Below are 12 point defects in crystals that contain nitrogen with their maximum atomic spin moment and gap between filled and empty levels, each calculated with PBE+D3(BJ) using VASP.

```
crystal   crystal structure                                                                      defect  max. spin moment of an atom (μB)  gap between filled and empty levels (eV)
LiH2N              P4_2/ncm                                                                    6.25% Mn                               3.5                                      0.00
Ge3N4                P6_3/m                                                   C-doped, cell of 28 atoms                               0.4                                      0.52
Al3NO3                 R-3m                                                   C-doped, cell of 28 atoms                               0.4                                      0.00
Si3N4                P6_3/m                                                                     6.25% C                               0.4                                      0.38
HfNCl                  R-3m  N interstitial, +1.6% biaxial strain in the (0001) plane, cell of 25 atoms                               0.4                                      0.43
GaBPN                 P-6m2                                                   C-doped, cell of 36 atoms                               0.3                                      0.19
AlB3P2N2                 Cm                                   B vacancy (site 1 of 3), cell of 31 atoms                               0.3                                      0.25
AsPN2F4                  Cm                                                   O-doped, cell of 24 atoms                               0.2                                      0.67
AlBN2                    Cm                                                                    11.1% Zn                               0.2                                      0.00
ZrNCl                  R-3m                                                   S-doped, cell of 24 atoms                               0.2                                      0.00
AlBPN                   R3m                                                 N vacancy, cell of 27 atoms                               0.2                                      0.00
SrSnNCl                 R3m                                                                    14.3% Tl                               0.1                                      0.08
```

There is no evident relation between maximum atomic spin moment and gap between filled and empty levels in these data. The gap between filled and empty levels averages 0.06 eV over the 4 crystals that contain aluminium and 0.28 eV over all others.